### Band gap and effective electron mass in crystals that contain selenium

Calculated with revPBE+D3 in SIESTA: band gap and effective electron mass of 7 crystals that contain selenium.

```
crystal        structure  band gap (eV)  electron mass (mₑ)
MgCd2Te2Se          P3m1          0.732               0.101
Mg3Cd4HgSe8           Pm          1.210               0.120
ZnBe2CdTe2Se2         Cm          1.637               0.168
Zn6Te2SeS3          P31m          1.050               0.172
ZnBe2CdSe4            Cm          2.213               0.176
ZnBe2CdTe3Se          Cm          1.929               0.191
Mg6Te2SeS3          P31m          2.286               0.254
```

- Crystals with a larger effective electron mass mostly have a larger band gap as well.
- Against the trend, Zn6Te2SeS3 has a larger effective electron mass than Mg3Cd4HgSe8, 0.172 mₑ against 0.120 mₑ, and a band gap that is smaller, 1.050 eV against 1.210 eV.
- Mg6Te2SeS3 has the largest effective electron mass in the table, 0.254 mₑ. MgCd2Te2Se has the smallest, 0.101 mₑ.